Computed band gaps of crystals of space group C2

For 11 crystals of space group C2 the band gaps were computed with PBE, using Quantum ESPRESSO, and the results are listed below. The average atomic mass is just a consequence of the composition, so it is not an output of the calculations.

```
crystal,mean atomic mass (u),band gap (eV)
SrZrNb2O8,41.1,3.1
K2Hg3Ge2S8,72.1,1.5
W2MoSi4Ge2,80.1,0.0
SrHfAl6O12,31.0,3.4
Al8Ni2PtRu,52.4,0.0
VCo3NiMo,63.7,0.0
CaZrNb2O8,37.1,3.2
LaYNb2O8,45.1,3.8
ZnAl2P2I2,62.2,1.1
Ti3GeO8,28.7,3.5
VCoNi3Mo,63.7,0.0
```

Crystals with a larger band gap tend to have a lower mean atomic mass, though this is a tendency rather than a strict rule. K2Hg3Ge2S8 and Al8Ni2PtRu are a case where the trend breaks. Although K2Hg3Ge2S8 has the larger band gap, at 1.5 eV versus 0.0 eV, its mean atomic mass is higher, at 72.1 u versus 52.4 u. The mean band gap is 3.4 eV for the 5 crystals that contain oxygen and 0.4 eV for all the others.